With r2SCAN in VASP, the minimum direct gaps were calculated for 18 crystals of space group P3m1. The table collects the results. These calculations start from structures that had already been relaxed with PBE. Unlike the other columns, the mean atomic mass was not calculated but taken from the formula.

```
crystal	mean atomic mass (u)	minimum direct gap (eV)
Al2CS	25	2.627
ZrTiGeO6	34	2.009
Sc2AlInN4	36	2.316
MgZn2GeO4	36	1.624
MgZn2CdO4	41	0.803
Ca2Zn2SeS3	48	2.016
Ga2InN3	49	0.553
Si2PbC3	50	0.969
ZrHfSnO6	54	3.478
AlGaIn2P4	56	1.037
AlIn2P3	58	1.558
Cs3BiSbCl9	75	3.196
Al2Ga3In3As8	75	0.205
Cd8Te3SeS4	93	0.584
LuY2Ni3Sb3	99	1.089
Cd4Te2SeS	102	0.472
Cs3BiSbBr9	103	2.608
Cs3BiSbI9	134	2.034
```

Of all entries, ZrHfSnO6 has the largest minimum direct gap (3.478 eV) and Al2Ga3In3As8 the smallest (0.205 eV). Between minimum direct gap and mean atomic mass there is no evident trend across the listed crystals.